**Films with (11-20) faces that contain nitrogen: minimum direct gap, electron affinity and ionisation energy**

Here we collect calculated minimum direct gap, electron affinity and ionisation energy for 6 films with (11-20) faces that contain nitrogen. The calculations used rSCAN and were run in VASP. Structural relaxation was done beforehand with r2SCAN.

| crystal | crystal structure | film | minimum direct gap (eV) | electron affinity (eV) | ionisation energy (eV) |
|---|---|---|---|---|---|
| Ca2BrN(11-20) | R-3m | 7.3 Å | 1.51 | 1.7 | 3.194 |
| ScAlN2(11-20) | R3m | 8.2 Å | 2.20 | 2.2 | 4.358 |
| AlBN2(11-20) | R3m | 4.3 Å | 1.58 | 3.5 | 5.042 |
| GaAlN2(11-20) | P3m1 | 6.3 Å | 2.63 | 3.5 | 6.099 |
| Al3AsPN(11-20) | P3m1 | 7.3 Å | 1.68 | 3.9 | 5.563 |
| B2PN(11-20) | R3m | 5.8 Å | 1.46 | 4.2 | 5.610 |

Crystals with a higher ionisation energy mostly have a larger electron affinity as well, though this is a tendency and not a strict rule. Compare GaAlN2(11-20) with Al3AsPN(11-20). Although GaAlN2(11-20) has the higher ionisation energy (6.099 eV versus 5.563 eV), its electron affinity of 3.5 eV is smaller than the 3.9 eV of Al3AsPN(11-20). Of all the crystals listed, GaAlN2(11-20) has the highest ionisation energy, at 6.099 eV. The lowest value belongs to Ca2BrN(11-20), at 3.194 eV.